## Results for point defects in crystals that contain germanium: outward shift of the neighbours, maximum shift of a host atom and maximum atomic spin moment

The table lists outward shift of the neighbours, maximum shift of a host atom and maximum atomic spin moment for 6 point defects in crystals that contain germanium. All values were calculated with PBE in VASP.

```
crystal,crystal structure,defect,mean outward shift of neighbours (Å),max. shift of a host atom (Å),max. spin moment of an atom (μB)
MgMnGe,P4/nmm,"Ge-on-Mn antisite, cell of 24 atoms",0.0,0.218,2.46
GeSnO4,Pmn2_1,"Ge vacancy, cell of 23 atoms",0.1,0.341,0.61
LiGeBO4,I-4,"B vacancy, cell of 34 atoms",0.2,0.184,0.54
Si3Ge2SnN8,C2,"Ge vacancy, cell of 27 atoms",0.1,0.371,0.51
Si2GeSn3N8,Pm,"Si vacancy (site 1 of 2), cell of 27 atoms",0.5,0.965,0.30
Si4GeSnN8,Pm,"N vacancy (site 1 of 8), cell of 27 atoms",-0.1,0.605,0.18
```

At 2.46 μB, the maximum atomic spin moment of the Ge-on-Mn antisite in MgMnGe is the largest here. The maximum atomic spin moment of the N vacancy in Si4GeSnN8, 0.18 μB, is the smallest. In general, the larger the maximum shift of a host atom, the smaller the maximum atomic spin moment. Compare the Ge-on-Mn antisite in MgMnGe and the B vacancy in LiGeBO4. The maximum shift of a host atom is larger for the Ge-on-Mn antisite in MgMnGe (0.218 Å) than for the B vacancy in LiGeBO4 (0.184 Å). The maximum atomic spin moment is larger for the Ge-on-Mn antisite in MgMnGe (2.46 μB) than for the B vacancy in LiGeBO4 (0.54 μB). Of these crystals, 3 contain silicon. Their mean maximum atomic spin moment is 0.33 μB, against 1.20 μB for the others.